**Gap between filled and empty levels and outward shift of the neighbours for point defects in crystals that contain titanium**

This table holds calculated gap between filled and empty levels and outward shift of the neighbours for 10 point defects in crystals that contain titanium. The method is PBEsol, and the program is GPAW 26.7.0.

```
crystal        crystal structure                                      defect  gap between filled and empty levels (eV)  mean outward shift of neighbours (Å)
TiSiC2                    P6_3mc                Si vacancy, cell of 31 atoms                                     0.619                                 0.622
Li5TiP3                     C2/c                Ti vacancy, cell of 35 atoms                                     0.000                                 0.413
TiSeS                          –         Se vacancy, sheet, cell of 35 atoms                                     0.000                                 0.331
TiSi4C5                     P3m1  Si vacancy (site 1 of 4), cell of 39 atoms                                     0.544                                 0.252
ZrHf2TiO8                  P-42m                Hf vacancy, cell of 23 atoms                                     0.000                                 0.235
SrTiO3          cubic perovskite                Sr vacancy, cell of 39 atoms                                     0.000                                 0.082
HfTi2Se6                       –         Hf vacancy, sheet, cell of 35 atoms                                     0.000                                -0.065
Hf4Ti2SiGeO16              P-4m2   O vacancy (site 2 of 4), cell of 23 atoms                                     0.905                                -0.147
TiZn                   CsCl type                Ti vacancy, cell of 31 atoms                                     0.000                                -0.172
TiPN3                       Amm2   N vacancy (next to 1 P), cell of 29 atoms                                     0.000                                -0.189
```

The largest outward shift of the neighbours belongs to the Si vacancy in TiSiC2 (0.622 Å), the smallest to the N vacancy in TiPN3 (-0.189 Å). The outward shift of the neighbours does not follow the gap between filled and empty levels in any clear way.